This screening covered 8 crystals of space group I4/mmm. Their band gap and mean nearest-neighbour distance were computed with vdW-DF-cx in SIESTA 5.4.2 and are collected in the table. Mean atomic masses were not computed in this study but derived from the formulas.

| crystal | mean atomic mass (u) | band gap (eV) | mean nearest-neighbour distance (Å) |
|---|---|---|---|
| Li2TlSe2 | 75 | 0.000 | 2.77 |
| CoCu2 | 62 | 0.000 | 2.47 |
| BaO2 | 56 | 2.324 | 1.90 |
| Al6Cu2Ru | 43 | 0.000 | 2.52 |
| SrO2 | 40 | 2.781 | 1.88 |
| Ti2NbN3 | 38 | 0.000 | 2.10 |
| Cu2CN2 | 33 | 0.342 | 1.60 |
| CaO2 | 24 | 2.686 | 1.82 |

Sorting the table by band gap shows the mean nearest-neighbour distance mostly decreasing as the band gap increases. SrO2 goes against the trend when set beside Cu2CN2. Its band gap is larger, 2.781 eV against 0.342 eV, while its mean nearest-neighbour distance is larger, 1.88 Å against 1.60 Å. Averaged over the 3 crystals that contain oxygen, the band gap is 2.597 eV. For the remaining crystals the mean is 0.068 eV. The band gap shows no consistent direction down the group in CaO2 2.686 eV, SrO2 2.781 eV, BaO2 2.324 eV.